The calculations used RPBE as implemented in GPAW. They were carried out for 20 single layers that contain selenium. The table gives the resulting mean nearest-neighbour distance and band gap.

| crystal | mean nearest-neighbour distance (Å) | band gap (eV) |
|---|---|---|
| BiSbSe3 | 2.904 | 0.683 |
| MnBi2Se4 | 2.833 | 0.613 |
| InSbSe3 | 2.812 | 0.741 |
| SbAsSe3 | 2.774 | 0.597 |
| GaSbSe3 | 2.724 | 0.544 |
| ZrSe2 | 2.721 | 0.610 |
| InSe | 2.704 | 1.300 |
| SnSeS | 2.674 | 1.060 |
| TiTeSe | 2.671 | 0.269 |
| NbSe2 | 2.629 | 0.000 |
| ScInSe3 | 2.627 | 0.760 |
| HfSeS | 2.619 | 0.987 |
| HfSnSe2S2 | 2.606 | 0.000 |
| ReTeSe | 2.602 | 0.000 |
| TiSe2 | 2.586 | 0.000 |
| ReMoSe4 | 2.534 | 0.000 |
| GeSeS | 2.511 | 0.232 |
| Mo2SeS3 | 2.443 | 1.496 |
| Re2SeS3 | 2.429 | 0.000 |
| HfSeO | 2.341 | 1.264 |

The mean nearest-neighbour distance is almost equal for GaSbSe3 and InSe, at 2.724 Å and 2.704 Å. The band gap is not. It is 0.544 eV for GaSbSe3 and 1.300 eV for InSe. In this table, the band gap does not follow the mean nearest-neighbour distance in any clear way. The mean band gap is 0.000 eV for the 3 crystals that contain rhenium. For the rest it is 0.656 eV.